Computed volume per atom and density of states near the Fermi level for a set of crystals of four elements

With VASP, the volume per atom and density of states near the Fermi level were computed at the PBE level for 12 crystals of four elements, which are collected in the following table. The mean atomic mass is not a calculated result but follows directly from the chemical formula.

| crystal | structure | volume per atom (Å³) | DOS within 0.2 eV of the Fermi level (states/eV per atom) | mean atomic mass (u) |
|---|---|---|---|---|
| In3Ag3BiSb | Pm | 25.40 | 0.44 | 124.9 |
| Ba2CuTeO2 | P4/mmm | 22.92 | 0.40 | 83.0 |
| CsFeNiAs2 | I-4m2 | 22.36 | 0.52 | 79.5 |
| La2FeMoSi2 | P-4m2 | 21.30 | 1.14 | 81.0 |
| SrZrRu2Si2 | P4mm | 20.69 | 0.79 | 72.9 |
| InNiAuSn | P3m1 | 20.25 | 0.54 | 122.3 |
| Pt2Ir2SiGe | P3m1 | 15.65 | 0.50 | 145.9 |
| ScZnAuC2 | P-4m2 | 15.27 | 0.65 | 66.3 |
| Ni2PtSi4Ge | P2/m | 14.79 | 0.36 | 62.2 |
| Sr2HfRuO6 | C2/m | 13.14 | 0.28 | 55.1 |
| ZrTaNbO6 | P3m1 | 10.72 | 0.79 | 51.2 |
| TaVBe2C2 | P-6m2 | 8.72 | 0.49 | 45.7 |

- For most crystals in the table, a larger volume per atom is accompanied by a higher mean atomic mass.
- Against this tendency, the mean atomic mass of CsFeNiAs2 (79.5 u) is lower than that of Pt2Ir2SiGe (145.9 u), even though the volume per atom of CsFeNiAs2 (22.36 Å³) is larger than that of Pt2Ir2SiGe (15.65 Å³).
- At the upper end of the range of volume per atom lies In3Ag3BiSb with 25.40 Å³. At the lower end lies TaVBe2C2 with 8.72 Å³.

With PBE, volumes usually come out slightly too large, so the densities are slightly too low.